## Table of density and mean nearest-neighbour distance for crystals that contain tellurium

I calculated the density and mean nearest-neighbour distance of 10 crystals that contain tellurium with rev-vdW-DF2, using VASP, and the values are collected in the table below. The mean atomic mass I list is simply worked out from the formula of each crystal.

| crystal | structure | density (g/cm³) | mean atomic mass (u) | mean nearest-neighbour distance (Å) |
|---|---|---|---|---|
| Ga2GeSb2Te7 | P-3m1 | 6.43 | 112 | 2.9255 |
| SnSb2TeSe3 | P1 | 6.02 | 104 | 2.9102 |
| HgTe | zinc blende | 7.60 | 164 | 2.8558 |
| Cd3SnTeSe3 | P4mm | 6.69 | 103 | 2.8417 |
| TiTe2 | Pa-3 | 6.37 | 101 | 2.8013 |
| W2Sn2Te5Se3 | P3m1 | 7.72 | 123 | 2.7915 |
| V2SbTe2 | P6_3/mmc | 6.82 | 96 | 2.7007 |
| GaInTeSe | P3m1 | 5.34 | 98 | 2.6551 |
| GaTlTeSe | Cm | 7.05 | 120 | 2.6142 |
| TaReTe2S2 | P3m1 | 8.67 | 114 | 2.5468 |

I get the highest density for TaReTe2S2 (8.67 g/cm³) and the lowest density for GaInTeSe (5.34 g/cm³). Where the mean atomic mass is higher, the density is mostly higher as well.

One case that goes against this is SnSb2TeSe3 and V2SbTe2: SnSb2TeSe3 has the higher mean atomic mass of the two (104 u against 96 u), yet its density of 6.02 g/cm³ is lower than the 6.82 g/cm³ of V2SbTe2. The reason SnSb2TeSe3 comes out less dense than V2SbTe2, despite its heavier atoms, is the volume per atom. It is 28.63 Å³ for SnSb2TeSe3 and 23.31 Å³ for V2SbTe2. Split by whether they contain gallium, the crystals give mean densities of 6.27 g/cm³ (those 3) and 7.13 g/cm³ (the rest). The density of Ga2GeSb2Te7 is 6.43 g/cm³ and that of TaReTe2S2 is 8.67 g/cm³, even though their mean atomic masses are nearly equal (112 u and 114 u).